Surface energy, mean nearest-neighbour distance, density of states near the Fermi level and work function across a set of films that contain tungsten

We have now calculated the surface energy, mean nearest-neighbour distance, density of states near the Fermi level and work function for 9 films that contain tungsten, using PBE in Quantum ESPRESSO 7.5, and the results are collected in the table.

```
crystal       crystal structure    film  surface energy (J/m²)  mean nearest-neighbour distance (Å)  DOS within 0.2 eV of the Fermi level (states/eV per atom)  work function (eV)
TaW(110)              CsCl type   6.9 Å                  2.955                               2.7761                                                       0.93                 4.8
WMo3(110)                P4/mmm   6.7 Å                  3.014                               2.6749                                                       0.88                 4.7
TiW(010)                   Cmmm   9.1 Å                  2.431                               2.6883                                                       1.49                 4.6
TaWN2(11-20)              P-6m2   8.7 Å                  2.042                               2.1273                                                       0.35                 4.5
VW3Si8(010)                Immm  11.8 Å                  2.426                               2.5519                                                       0.57                 4.4
ReWB(110)                  Fmmm   6.1 Å                  3.206                               2.2848                                                       0.84                 4.4
W6Mo(11-20)                 R-3  11.9 Å                  3.551                               2.6482                                                       0.68                 4.4
W3Mo2(100)                 C2/m  19.5 Å                  3.430                               2.6759                                                       0.69                 4.3
WPb2(0001)               P6_222  10.2 Å                  0.445                               2.8843                                                       0.91                 4.1
```

On the whole, the density of states near the Fermi level follows the mean nearest-neighbour distance upward, although some crystals may not fit the trend. A case that breaks the pattern is W6Mo(11-20) next to ReWB(110). Its mean nearest-neighbour distance is larger, 2.6482 Å compared with 2.2848 Å, and still its density of states near the Fermi level is lower, 0.68 states/eV per atom compared with 0.84 states/eV per atom.

At the top end of the mean nearest-neighbour distance column is WPb2(0001) (2.8843 Å), and at the bottom end is TaWN2(11-20) (2.1273 Å). WMo3(110) and TiW(010) have almost the same mean nearest-neighbour distance (2.6749 Å and 2.6883 Å), but their density of states near the Fermi level differs clearly, 0.88 states/eV per atom against 1.49 states/eV per atom.